Listed below are 7 crystals of space group P-3m1 together with their effective electron mass and band gap. The values come from r2SCAN calculations performed in VASP.

```
crystal     electron mass (mₑ)  band gap (eV)
Hf2SeN2                   0.42          0.925
Sr2CaO3                   0.53          3.808
Ca2MgSe3                  0.43          2.677
MgZn2N2                   0.11          0.715
Ba2CaZr3O9                0.52          3.758
CaZn2N2                   0.15          1.133
Zr2CN4                    0.73          2.334
```

The largest band gap in the table belongs to Sr2CaO3 (3.808 eV), and the smallest to MgZn2N2 (0.715 eV). The effective electron masses and band gaps broadly follow each other: where the effective electron mass is larger, the band gap is mostly larger too. Zr2CN4 and Ba2CaZr3O9 run counter to this tendency. Zr2CN4 has the larger effective electron mass of the two, 0.73 mₑ against 0.52 mₑ, but a smaller band gap, 2.334 eV against 3.758 eV.